Using GPAW 26.7.0 at the WC level, we obtained the densities of states near the Fermi level of 14 crystals that contain titanium, as listed below. The crystal structures used here had previously been relaxed with PBEsol. Only the mean atomic mass is derived from the formula, not from the calculations.

```
crystal,mean atomic mass (u),DOS within 0.2 eV of the Fermi level (states/eV per atom)
Ti2TaMo3 (Cmmm),94.09,1.083
TiGa2 (P6/mmm),62.44,0.933
Ti2AlSn (P6_3/mmc),60.36,0.879
TiP2 (P6/mmm),36.60,0.768
Ti3CN (R-3),33.92,0.725
Ti3Ir3Si2Ge (P-62m),94.34,0.678
TiSnS (P3m1),66.21,0.557
Ti6SiGe2 (P-62m),51.17,0.553
TiInO3 (R3c),42.14,0.545
TiW2N3 (I4/mmm),76.26,0.535
Zr3TiN4 (Pm-3m),47.20,0.387
HfTi2N3 (I4/mmm),52.71,0.364
TiTa3WC5 (Imm2),83.46,0.342
ZrTiSi2 (P2_1/m),48.82,0.291
```

Comparing the density of states near the Fermi level with the mean atomic mass across the table reveals no clear trend. The density of states near the Fermi level hardly distinguishes TiInO3 (0.545 states/eV per atom) from TiW2N3 (0.535 states/eV per atom), but the mean atomic mass does, at 42.14 u and 76.26 u.